## Crystals of space group Cm: minimum optical phonon frequency and maximum zone-centre phonon frequency without LO shift

The table below lists the calculated minimum optical phonon frequency and maximum zone-centre phonon frequency without LO shift of 10 crystals of space group Cm. All values were obtained with MACE-MPA-0 in MACE.

| crystal | min. optical phonon at Γ (cm⁻¹) | max. phonon at Γ, no LO shift (cm⁻¹) |
|---|---|---|
| CsKH4SO5 | 49.09 | 3206 |
| HfTiV2O8 | 70.45 | 833 |
| In5BP3N3 | -553.90 | 816 |
| HfTi2WO8 | 72.96 | 787 |
| Mg2Al3GaO8 | 133.56 | 780 |
| Al5BP3N3 | -395.09 | 721 |
| Ga5BP3N3 | -377.02 | 645 |
| TiTa5N3 | 98.48 | 572 |
| SiGe2PbS5 | -323.51 | 379 |
| GePb3TeSe3 | 16.18 | 159 |

The minimum optical phonon frequency ranges from -553.90 cm⁻¹ for In5BP3N3 to 133.56 cm⁻¹ for Mg2Al3GaO8. In this table, the maximum zone-centre phonon frequency without LO shift and the minimum optical phonon frequency show no clear relation to each other. The minimum optical phonon frequency shows no uniform trend in the series Al5BP3N3 -395.09 cm⁻¹, Ga5BP3N3 -377.02 cm⁻¹, In5BP3N3 -553.90 cm⁻¹, even though only one element descends through its group. For the 3 members of the table that contain phosphorus, the mean minimum optical phonon frequency comes to -442.00 cm⁻¹. The other crystals reach a mean of 16.74 cm⁻¹.

Negative numbers in this table of phonon frequencies represent imaginary frequencies. Their appearance tells us that the structure is not stable as it stands. Calculations of this kind cannot show whether all of these crystals can actually be made, and some of them exist only on paper.